Crystals that contain vanadium and their elastic constant C44 and elastic constant C13

Each of the 15 crystals that contain vanadium below appears with its elastic constant C44 and elastic constant C13, computed with SevenNet-l3i5 in SevenNet 0.13.0.

```
crystal,C44 (GPa),C13 (GPa)
ScVSi2S2 (P4mm),39,71.2
VGaC2 (P3m1),30,104.1
VAl3O6 (R-3),95,132.3
TiV4CN4 (P3m1),117,133.0
TiVMnFe (P4mm),24,135.6
VWGe (I4mm),59,148.9
VCo3Si4 (R3),75,151.4
V2C (CdI2 type),67,157.1
VMn2 (P6_3/mmc),71,170.3
Zr2V2C3N (R-3m),164,171.7
TiTaVC3 (P3m1),191,184.3
V2N (I4_1/amd),95,187.2
HfTi3VN5 (R3m),134,212.6
Ti2VCN2 (P3m1),176,228.7
TaVWC3 (P3m1),153,242.4
```

Of all entries, TaVWC3 has the highest elastic constant C13 (242.4 GPa) and ScVSi2S2 the lowest (71.2 GPa). Where the elastic constant C13 is higher, the elastic constant C44 is in most cases higher too. Compared with TiV4CN4, V2C has the higher elastic constant C13 (157.1 GPa against 133.0 GPa), but its elastic constant C44, 67 GPa, is lower than the 117 GPa of TiV4CN4. An exception of the same kind is VWGe compared with VAl3O6. Here VWGe has the higher elastic constant C13 (148.9 GPa against 132.3 GPa for VAl3O6), and its elastic constant C44 is nevertheless lower (59 GPa against 95 GPa).